Crystals that contain strontium: band gap, formation energy and volume per atom

For 18 crystals that contain strontium, I calculated the band gap, formation energy and volume per atom with PBE, using the unnamed code. The values are collected below.

| crystal | band gap (eV) | formation energy (eV/atom) | volume per atom (Å³) |
|---|---|---|---|
| SrLi2Ta2Te7 (I4/mmm) | 0.0 | -0.4299 | 29.101 |
| Ba3SrZr4O12 (Im-3m) | 3.2 | -3.2722 | 14.961 |
| SrHgPCl (Pmm2) | 0.5 | -0.9873 | 29.447 |
| Sr3ZrSn2O9 (P-3m1) | 2.8 | -2.5342 | 14.064 |
| SrCaNCl (R3m) | 2.1 | -1.4912 | 21.340 |
| Ba2SrCa15 (C2/m) | 0.0 | 0.0199 | 44.892 |
| SrLaCuTeO6 (F-43m) | 0.0 | -1.8651 | 13.285 |
| SrHfO3 (I4/mcm) | 4.1 | -3.3236 | 13.989 |
| Sr2Cu6P5 (I4/mmm) | 0.0 | -0.4662 | 16.108 |
| SrBeO2 (Cmcm) | 3.6 | -2.6500 | 11.408 |
| Ba3Sr (Fm-3m) | 0.0 | 0.0038 | 60.913 |
| SrS (rock salt) | 2.5 | -2.1707 | 27.775 |
| Sr4Cd4Pb3Te3 (Cm) | 0.0 | -0.5948 | 34.133 |
| Sr2ZrHfO6 (P4/mmm) | 3.5 | -3.2660 | 14.411 |
| SrZrO3 (Imma) | 3.6 | -3.2847 | 14.168 |
| BaSrZr2O6 (P4/mmm) | 3.2 | -3.2628 | 14.811 |
| Sr3Zr2SnO9 (Cmmm) | 3.8 | -2.8915 | 14.296 |
| BaSrTi2O6 (P4/mmm) | 1.8 | -3.1151 | 12.591 |

On the whole, the volume per atom follows the formation energy: where the formation energy is higher, the volume per atom is usually larger too. One departure from the trend: SrLaCuTeO6 has a higher formation energy than Ba3SrZr4O12 (-1.8651 eV/atom versus -3.2722 eV/atom), while its volume per atom is smaller (13.285 Å³ versus 14.961 Å³).

SrBeO2 shows the smallest volume per atom (11.408 Å³), and Ba3Sr the largest (60.913 Å³). Averaged over the 10 crystals that contain oxygen, the volume per atom is 13.798 Å³. For the rest of the table the mean is 32.964 Å³.